### Calculated basal-plane Drude plasma energy and basal-plane product of resistivity and mean free path of crystals that contain nitrogen

This memo covers 8 crystals that contain nitrogen. Their basal-plane Drude plasma energy and basal-plane product of resistivity and mean free path were calculated with the unnamed plane-wave code using r2SCAN+D3(BJ)-ATM, and the results are tabulated below. Relaxed structures from PBEsol served as the starting point for these calculations.

| crystal | basal-plane Drude plasma energy (eV) | basal-plane product of resistivity and mean free path (×10⁻¹⁶ Ω m²) |
|---|---|---|
| W2N (I4_1/amd) | 5.9 | 7.94 |
| Ti2N (I4_1/amd) | 3.3 | 15.43 |
| TaGaN2 (P3m1) | 3.6 | 16.59 |
| Al2N (I4_1/amd) | 6.6 | 7.60 |
| TaSiN2 (P3m1) | 3.7 | 8.81 |
| Nb3CN (R3m) | 5.5 | 8.58 |
| Zr3CN (R3m) | 3.3 | 12.59 |
| TaAlN2 (P3m1) | 3.4 | 16.42 |

The 3 crystals that contain tantalum have a mean basal-plane Drude plasma energy of 3.6 eV, against 4.9 eV for the remainder. A larger basal-plane product of resistivity and mean free path tends to go with a lower basal-plane Drude plasma energy, although not in every case. Compare TaGaN2 with Zr3CN: basal-plane product of resistivity and mean free path 16.59 ×10⁻¹⁶ Ω m² against 12.59 ×10⁻¹⁶ Ω m², basal-plane Drude plasma energy 3.6 eV against 3.3 eV. Here the larger basal-plane product of resistivity and mean free path comes with a higher basal-plane Drude plasma energy, contrary to the tendency.